The table below collects the distance to the site's neighbours and maximum gap near the Fermi level of 8 point defects in crystals that contain silicon, all of them calculated with GFN1-xTB in tblite.

```
crystal,crystal structure,defect,mean distance to neighbours (Å),max. gap near the Fermi level (eV)
Si4SnC5,P3m1,"In-doped, cell of 40 atoms",2.17,1.69
SiC,Amm2,"Ga-doped, +3% biaxial strain in the (001) plane, cell of 32 atoms",2.16,1.04
Si3SnC4,P3m1,"Sb-doped, −1.5% biaxial strain in the (0001) plane, cell of 32 atoms",2.19,0.73
Si11Sn,Cm,"As-doped, cell of 36 atoms",2.57,0.51
Si5Ge2,Imma,12.5% C,2.14,0.46
Si7Ge3,R3m,"P-doped, cell of 30 atoms",2.41,0.38
Si4Ge5Sn,Cm,"Bi-doped, cell of 30 atoms",2.72,0.35
SiGe,R3m,"Bi-doped, cell of 42 atoms",2.70,0.20
```

The maximum gap near the Fermi level broadly moves against the distance to the site's neighbours, so that crystals whose distance to the site's neighbours is larger tend to have a maximum gap near the Fermi level that is smaller. Compare In-doped Si4SnC5 and Si5Ge2 with 12.5% C. Although the distance to the site's neighbours of In-doped Si4SnC5 is larger (2.17 Å against 2.14 Å), its maximum gap near the Fermi level (1.69 eV) is larger than the 0.46 eV of Si5Ge2 with 12.5% C. With respect to distance to the site's neighbours, In-doped Si4SnC5 and Sb-doped Si3SnC4 are almost alike, at 2.17 Å and 2.19 Å, yet the maximum gap near the Fermi level is 1.69 eV for the one and 0.73 eV for the other. The 3 crystals that contain carbon have a mean distance to the site's neighbours of 2.17 Å, whereas the others average 2.51 Å. Among these crystals the distance to the site's neighbours is largest for Bi-doped Si4Ge5Sn, at 2.72 Å, and smallest for Si5Ge2 with 12.5% C, at 2.14 Å.